The table below collects the volume per atom and elastic constant C11 of 8 crystals of four elements, all of which were calculated at the MACE-MPA-0 level with MACE.

```
crystal             volume per atom (Å³)  C11 (GPa)
NaTi2BiO6 (P4/mmm)                  11.9      286.9
Co6SiGeSn (P-6)                     12.7      203.8
Mn2NiPdSb2 (R3m)                    18.7      145.1
LiPb2BiO6 (R3)                      14.4      136.4
MnNiPtGe (F-43m)                    14.0      129.1
Zn6TeSe2S3 (P3m1)                   22.8       95.4
LiCrAsI (P3m1)                      22.4       61.7
Ba6SiTeN2 (P-6m2)                   32.0       52.5
```

The highest elastic constant C11 in the set belongs to NaTi2BiO6 (286.9 GPa), and the lowest to Ba6SiTeN2 (52.5 GPa). Taken together, the entries show the elastic constant C11 falling as the volume per atom grows in most cases, so that a larger volume per atom mostly goes with a lower elastic constant C11. One departure from the trend concerns Mn2NiPdSb2 and MnNiPtGe. Although the volume per atom of Mn2NiPdSb2 is larger, at 18.7 Å³ compared with 14.0 Å³, its elastic constant C11 is higher, 145.1 GPa against 129.1 GPa.